The table below holds 9 films with (111) faces that contain silver. Its columns give the work function, surface energy and mean nearest-neighbour distance. The values come from calculations with PBEsol in VASP 6.6.1.

```
crystal,crystal structure,film,work function (eV),surface energy (J/m²),mean nearest-neighbour distance (Å)
AgPt3(111),Cu3Au type,4.5 Å,5.416,1.6,2.7165
Ag3Pt(111),Cu3Au type,4.6 Å,5.057,1.2,2.7570
NiAg3(111),Cu3Au type,11.3 Å,4.756,1.2,2.7138
TiAg3(111),Cu3Au type,7.1 Å,4.293,1.1,2.8458
ZnAg3(111),Cu3Au type,6.9 Å,4.597,1.0,2.8148
Ag(111),fcc,11.7 Å,4.646,1.0,2.8645
MgAg3(111),Cu3Au type,4.7 Å,4.389,1.0,2.8686
InAg3(111),Cu3Au type,9.6 Å,4.546,0.8,2.9012
Al3Ag(111),Cu3Au type,9.3 Å,4.123,0.7,2.8235
```

The surface energy and the work function tend to go together. A higher surface energy mostly comes with a larger work function. Compare TiAg3(111) with ZnAg3(111). The surface energy of TiAg3(111) is higher, 1.1 J/m² against 1.0 J/m². But the work function of TiAg3(111) is smaller, 4.293 eV against 4.597 eV. The surface energy is highest for AgPt3(111) (1.6 J/m²). It is lowest for Al3Ag(111) (0.7 J/m²).